# Minimum direct gap, electron affinity and ionisation energy calculated for sheets that contain oxygen

The table lists the minimum direct gap, electron affinity and ionisation energy of 6 sheets that contain oxygen, as calculated with PBE+rVV10L in VASP. The geometries used here had been relaxed with PBE+D3(BJ).

```
crystal,form,minimum direct gap (eV),electron affinity (eV),ionisation energy (eV)
SnO2,2 layers,2.54,6.09,8.31
SbBrO,2 layers,2.23,5.07,6.63
NaBH4O4,single layer,4.60,1.35,5.95
SnO,single layer,3.08,2.45,5.44
PbO,2 layers,2.54,2.42,4.75
MgH2O2,3 layers,3.33,1.13,4.45
```

Where the ionisation energy is higher, the electron affinity is, as a rule, larger too. Against this trend, the electron affinity of NaBH4O4 (1.35 eV) is smaller than that of SnO (2.45 eV), even though the ionisation energy of NaBH4O4 (5.95 eV) is higher than that of SnO (5.44 eV). The highest ionisation energy in the table is found for SnO2 (8.31 eV), the lowest for MgH2O2 (4.45 eV).